Crystals of space group Fm-3m compared by density and volume per atom

For 16 crystals of space group Fm-3m, the density and volume per atom were calculated with MACE-MPA-0 in MACE, and the results are collected below. The mean atomic mass needs no calculation of the crystal, since it follows from the formula alone.

| crystal | density (g/cm³) | volume per atom (Å³) | mean atomic mass (u) |
|---|---|---|---|
| Cs2CdFeSi6N6 | 2.42 | 29.45 | 42.9 |
| NaAsF6 | 2.53 | 17.41 | 26.5 |
| Mg2Sc6N | 2.86 | 21.48 | 36.9 |
| Ca6Sb2AsN | 3.49 | 27.24 | 57.3 |
| ScZrAl6 | 3.59 | 17.25 | 37.3 |
| CsTlCl3 | 4.04 | 36.48 | 88.7 |
| Sr2TiNbO6 | 5.28 | 12.95 | 41.2 |
| LaYTi2O6 | 5.75 | 12.12 | 42.0 |
| Sr2NbPbO6 | 6.02 | 15.77 | 57.1 |
| Ce2ZrCoO6 | 6.65 | 13.14 | 52.6 |
| SrNb2PbO6 | 6.93 | 13.82 | 57.7 |
| Cs2TaNbO6 | 7.31 | 14.44 | 63.6 |
| Ba2LuRuO6 | 7.38 | 14.55 | 64.7 |
| CaLaTa2O6 | 7.99 | 13.23 | 63.7 |
| TaNbCo6 | 10.69 | 12.18 | 78.4 |
| Ni3Pt | 12.48 | 12.35 | 92.8 |

Among these crystals, Cs2CdFeSi6N6 has the lowest density, 2.42 g/cm³, and Ni3Pt the highest, 12.48 g/cm³. On the whole, the mean atomic mass is higher where the density is higher, although the rule is not strict. SrNb2PbO6 and CsTlCl3 provide a counterexample. The density of SrNb2PbO6 is higher (6.93 g/cm³ against 4.04 g/cm³), but the mean atomic mass of SrNb2PbO6 is lower (57.7 u against 88.7 u). Density is the mean atomic mass divided by the volume per atom, so a crystal with heavier atoms can still be less dense if each atom takes up enough room. This is the case for CsTlCl3, with 36.48 Å³ per atom against 13.82 Å³ for SrNb2PbO6. If we separate the 3 crystals that contain nitrogen from the rest, their mean density is 2.92 g/cm³, compared with 6.66 g/cm³ for the rest.